For 9 crystals that contain hafnium, the volume per atom, elastic constant C11 and Poisson's ratio were calculated with LDA using GPAW 26.7.0, and the results are collected in the table.

```
crystal	structure	volume per atom (Å³)	C11 (GPa)	Poisson's ratio
HfTaC2	P4/mmm	11.302	600.10	0.2054
HfTaC2	P-3m1	11.939	520.36	0.2446
HfN	rock salt	11.144	691.75	0.2595
HfNiSi	half-Heusler	15.270	312.24	0.2657
HfSnO3	cubic perovskite	13.505	386.69	0.2977
HfO2	rutile	12.171	295.59	0.3069
HfPdGe	half-Heusler	18.131	216.62	0.3272
HfSiC2	P3m1	12.719	298.88	0.3392
HfC	zinc blende	15.272	179.09	0.4373
```

A larger volume per atom tended to go with a lower elastic constant C11 in this set. The tendency did not hold for HfNiSi and HfO2. Although the volume per atom of HfNiSi was larger (15.270 Å³, compared with 12.171 Å³), its elastic constant C11 came out higher (312.24 GPa, compared with 295.59 GPa). For HfTaC2 (P-3m1) and HfO2, the volume per atom was almost the same (11.939 Å³ and 12.171 Å³), while the elastic constant C11 was clearly different (520.36 GPa and 295.59 GPa). Volumes calculated with LDA are usually slightly smaller than measured, so the densities reported here were likely slightly high.